The formation energy and net spin moment per atom shown here for 7 crystals of four elements were obtained by calculation, with PBEsol as the method and GPAW 26.7.0 as the program. The mean atomic mass in the table is taken from the formula rather than from the calculations.

```
crystal      structure  formation energy (eV/atom)  mean atomic mass (u)  net moment per atom (μB)
ScTiSb2O6         Pmm2                      −2.167                  43.2                      0.06
Sr3ZnFe2O6      P4/mmm                      −1.970                  44.7                      0.52
CaLaNi2O6        Fm-3m                      −1.906                  39.2                      0.09
NbMn2RuO6           R3                      −1.626                  40.0                      0.90
FeCoNiPd            Pm                       0.028                  70.0                      1.35
LiMn6In3Sb3      P-6m2                       0.041                  80.5                      1.01
Fe8PbSbAs2        I4mm                       0.106                  77.1                      1.42
```

As a rule, though not a strict one, the crystals with a higher formation energy are also those with a larger net spin moment per atom. The tendency does not always hold. For CaLaNi2O6 the formation energy is −1.906 eV/atom, for Sr3ZnFe2O6 it is −1.970 eV/atom. The net spin moment per atom of CaLaNi2O6 is 0.09 μB, which is smaller than the 0.52 μB of Sr3ZnFe2O6.